## Films with (010) faces that contain tin: surface energy, mean nearest-neighbour distance and work function

Here are 8 films with (010) faces that contain tin. The surface energy, mean nearest-neighbour distance and work function in each row come from r2SCAN calculations run in the unnamed code.

```
crystal          crystal structure    film  surface energy (J/m²)  mean nearest-neighbour distance (Å)  work function (eV)
InSn(010)                     C2/m  11.8 Å                   0.31                                3.185                3.94
GeSnSb2Te5(010)                 Cm   9.3 Å                   0.21                                2.850                4.75
AuPdSn8(010)                  C222  11.5 Å                   0.40                                2.780                4.13
AuSn4(010)                    Ccce  11.8 Å                   0.42                                2.846                4.09
NiAuSn8(010)                  C222  17.5 Å                   0.40                                2.701                4.18
Ni3Sn3Bi(010)                   Cm   8.2 Å                   0.98                                2.566                4.50
VSn2(010)                     Fddd   4.7 Å                   0.96                                2.583                4.13
Ni3Ag2Sn2(010)                  Cm  10.0 Å                   1.14                                2.509                4.50
```

- The surface energy ranges from 0.21 J/m² for GeSnSb2Te5(010) up to 1.14 J/m² for Ni3Ag2Sn2(010).
- Crystals with a higher surface energy mostly have a smaller mean nearest-neighbour distance.
- AuSn4(010) and NiAuSn8(010) go against this. AuSn4(010) has the higher surface energy, 0.42 J/m² to 0.40 J/m², while its mean nearest-neighbour distance of 2.846 Å is larger than the 2.701 Å of NiAuSn8(010).